## Calculated layer spacing, energy above the bulk and mean nearest-neighbour distance for sheets that contain tellurium

Below are calculated layer spacing, energy above the bulk and mean nearest-neighbour distance for 17 sheets that contain tellurium. Method: PET-OMat-S+D3(BJ), program: UPET.

| crystal | form | layer spacing (Å) | energy above the bulk (J/m²) | mean nearest-neighbour distance (Å) |
|---|---|---|---|---|
| BiSb3Te4Se2 | 2 layers | 9.93 | 0.40 | 2.9792 |
| Bi2TeSe2 | 2 layers | 9.78 | 0.35 | 2.9444 |
| Sb6Te7Se2 | 2 layers | 9.85 | 0.40 | 2.9198 |
| InSb3Te4Se2 | 2 layers | 9.66 | 0.44 | 2.9160 |
| CdPbTe2 | 2 layers | 8.41 | 0.33 | 2.8929 |
| InTe | 3 layers | 8.74 | 0.31 | 2.8230 |
| InCuTe2 | 2 layers | 5.87 | 0.51 | 2.7757 |
| As2Te2S | 2 layers | 9.54 | 0.44 | 2.7481 |
| In2TeSe | 2 layers | 8.56 | 0.31 | 2.7287 |
| GaInTe2 | 3 layers | 8.50 | 0.31 | 2.6997 |
| GaIn3Te2Se2 | 2 layers | 8.55 | 0.30 | 2.6568 |
| Sc2Sb2Te3S3 | 2 layers | 9.69 | 0.37 | 2.6535 |
| GaInTeSe | 4 layers | 8.22 | 0.31 | 2.6436 |
| GaAsTeSe2 | 2 layers | 9.29 | 0.42 | 2.6340 |
| Ga3In3Te4Se2 | 2 layers | 7.44 | 0.29 | 2.6310 |
| Sn4TeS7 | 2 layers | 6.04 | 0.33 | 2.6128 |
| CrSiTe3 | 2 layers | 6.70 | 0.45 | 2.5204 |

The highest energy above the bulk belongs to InCuTe2 (0.51 J/m²), the lowest to Ga3In3Te4Se2 (0.29 J/m²). There is no clear trend linking energy above the bulk to mean nearest-neighbour distance among these crystals.